# Crystals of space group I4mm, calculated elastic constant C11, minimum direct gap and elastic constant C12

In the table, 6 crystals of space group I4mm are given with their elastic constant C11, minimum direct gap and elastic constant C12, which were obtained from PBE calculations in VASP. The mean atomic mass is derived from the formula of each crystal rather than calculated.

```json
[
  {"crystal": "ScAlGaN3", "C11 (GPa)": 418.15, "minimum direct gap (eV)": 0.9, "mean atomic mass (u)": 30.6, "C12 (GPa)": 38},
  {"crystal": "Ca4BiAsO", "C11 (GPa)": 98.66, "minimum direct gap (eV)": 1.3, "mean atomic mass (u)": 65.7, "C12 (GPa)": 27},
  {"crystal": "Ca4BiSbO", "C11 (GPa)": 94.66, "minimum direct gap (eV)": 1.2, "mean atomic mass (u)": 72.4, "C12 (GPa)": 25},
  {"crystal": "NaYZnN2", "C11 (GPa)": 154.80, "minimum direct gap (eV)": 1.0, "mean atomic mass (u)": 41.1, "C12 (GPa)": 26},
  {"crystal": "BaLaGaO4", "C11 (GPa)": 193.13, "minimum direct gap (eV)": 3.2, "mean atomic mass (u)": 58.6, "C12 (GPa)": 78},
  {"crystal": "YSc2In2N5", "C11 (GPa)": 335.94, "minimum direct gap (eV)": 0.7, "mean atomic mass (u)": 47.8, "C12 (GPa)": 65}
]
```

A tendency can be seen for the elastic constant C12 to be higher in crystals whose elastic constant C11 is higher. This does not hold for every pair. ScAlGaN3 has a higher elastic constant C11 than BaLaGaO4 (418.15 GPa against 193.13 GPa), but a lower elastic constant C12 (38 GPa against 78 GPa).